We report the densities of 18 crystals of space group P2_1/m. The values were obtained from PBE calculations in VASP. The mean atomic mass follows from the formula alone and does not come from the calculations.

| crystal | mean atomic mass (u) | density (g/cm³) |
|---|---|---|
| MgC | 18.2 | 2.321 |
| Mg | 24.3 | 1.737 |
| VAl2N3 | 24.5 | 4.759 |
| MgS | 28.2 | 2.619 |
| Ca3TiN3 | 30.0 | 2.972 |
| ScS | 38.5 | 3.590 |
| Si2Ge | 42.9 | 4.070 |
| Cu | 63.5 | 8.764 |
| Ga | 69.7 | 6.021 |
| Cu2Mo | 74.3 | 9.005 |
| LiSm | 78.7 | 4.850 |
| Sc3W | 79.7 | 6.367 |
| TiRu4 | 90.4 | 10.571 |
| RbPd | 95.9 | 4.465 |
| PtMoGe4 | 96.9 | 9.438 |
| NaOs | 106.6 | 7.110 |
| Ag | 107.9 | 10.064 |
| Sn | 118.7 | 7.058 |

The density is highest for TiRu4 and lowest for Mg. In most cases, the crystals with the higher mean atomic mass also have the higher density. RbPd and Cu run against this tendency. RbPd has the higher mean atomic mass of the two (95.9 u against 63.5 u), yet its density is lower (4.465 g/cm³ against 8.764 g/cm³). Although RbPd has heavier atoms than Cu, its density is lower. The reason is the volume per atom, which is 35.7 Å³ for RbPd and 12.0 Å³ for Cu. Density is mean atomic mass over this volume, so the larger volume outweighs the heavier atoms. For the 3 crystals that contain magnesium, the mean density is 2.226 g/cm³. The remaining crystals average 6.607 g/cm³.